Table of mean nearest-neighbour distance and band gap for 6 crystals that contain sulfur. The calculations were done in VASP 6.6.1 with optB86b-vdW. Mean atomic mass is worked out from the formula, not computed in the runs.

```
crystal    structure  mean atomic mass (u)  mean nearest-neighbour distance (Å)  band gap (eV)
TaVS5         P2_1/m                  56.0                                 2.19          0.595
Ge4TeSeSO         Pm                  68.1                                 2.38          0.598
TaW2MoS8        Pmm2                  75.1                                 2.42          0.000
PtS2       CdI2 type                  86.4                                 2.40          0.294
InTlS2          I222                  95.8                                 2.72          0.259
Sn2PbSe2S      P-3m1                 105.8                                 2.97          0.000
```

Band gap and mean nearest-neighbour distance tend to move in opposite directions here: where the band gap is larger, the mean nearest-neighbour distance is mostly smaller. Ge4TeSeSO and TaVS5 don't fit this. The band gap of Ge4TeSeSO is larger (0.598 eV vs. 0.595 eV), but its mean nearest-neighbour distance of 2.38 Å is larger than the 2.19 Å of TaVS5.

These results don't settle whether each crystal can be made. Some of them exist only on paper.